**Crystals of space group P-3m1: Poisson's ratio and mean nearest-neighbour distance**

All values in this table were calculated with SevenNet-0, using SevenNet 0.13.0. It covers the Poisson's ratio and mean nearest-neighbour distance of 18 crystals of space group P-3m1.

| crystal | Poisson's ratio | mean nearest-neighbour distance (Å) |
|---|---|---|
| Sr2GeTe3 | 0.25 | 3.215 |
| Pb3SeS2 | 0.30 | 3.027 |
| Ti6AlSn | 0.42 | 2.843 |
| MnCr2Sb3 | 0.30 | 2.732 |
| Cu5Au3Sb8 | 0.43 | 2.700 |
| AlCoRh2 | 0.38 | 2.512 |
| In2Co3 | 0.41 | 2.495 |
| ScGaAu2Se4 | 0.40 | 2.495 |
| Ni2PtSi6 | 0.46 | 2.340 |
| ZrHfN2 | 0.32 | 2.278 |
| Hf2MoCN2 | 0.38 | 2.241 |
| LaSc2BiO6 | 0.34 | 2.151 |
| CrMoC2 | 0.34 | 2.122 |
| Hf2GeO6 | 0.31 | 2.094 |
| AlAu2PbO4 | 0.41 | 2.073 |
| ScGaAu2O4 | 0.38 | 2.073 |
| TaAl4C4 | 0.29 | 2.027 |
| AlGaCu2O4 | 0.35 | 1.899 |

Ni2PtSi6 came out with the highest Poisson's ratio, 0.46. At the other end, Sr2GeTe3 gave 0.25. Across these crystals, the mean nearest-neighbour distance gave no useful indication of the Poisson's ratio. MnCr2Sb3 (2.732 Å) and Cu5Au3Sb8 (2.700 Å) were nearly equal in mean nearest-neighbour distance. The Poisson's ratio, however, was 0.30 for MnCr2Sb3 and 0.43 for Cu5Au3Sb8.